The table below lists the calculated mean nearest-neighbour distance and surface energy of 7 films that contain nickel. All values were obtained with MACE-MPA-0 in MACE.

```
crystal         crystal structure    film  mean nearest-neighbour distance (Å)  surface energy (J/m²)
KNi2Sb2P2(100)               Immm  12.6 Å                                 2.43                  0.558
ThInNi(10-10)               P-62m  12.5 Å                                 2.80                  1.204
Ni3Au2Sn2(001)               C2/m   5.0 Å                                 2.58                  0.844
Al2Ni(001)                   Immm   4.0 Å                                 2.60                  1.332
NiSb2(010)                   Pnnm   9.6 Å                                 2.53                  0.603
FeNiB2(100)                Pmn2_1   7.7 Å                                 1.92                  2.502
AlNiCu(110)                  I4mm  10.3 Å                                 2.46                  1.407
```

The data give no clear sign that the surface energy depends on the mean nearest-neighbour distance in this set. The largest mean nearest-neighbour distance in the table belongs to ThInNi(10-10) (2.80 Å), and the smallest belongs to FeNiB2(100) (1.92 Å). KNi2Sb2P2(100) and AlNiCu(110) have nearly the same mean nearest-neighbour distance (2.43 Å and 2.46 Å), but their surface energy differs clearly, at 0.558 J/m² and 1.407 J/m².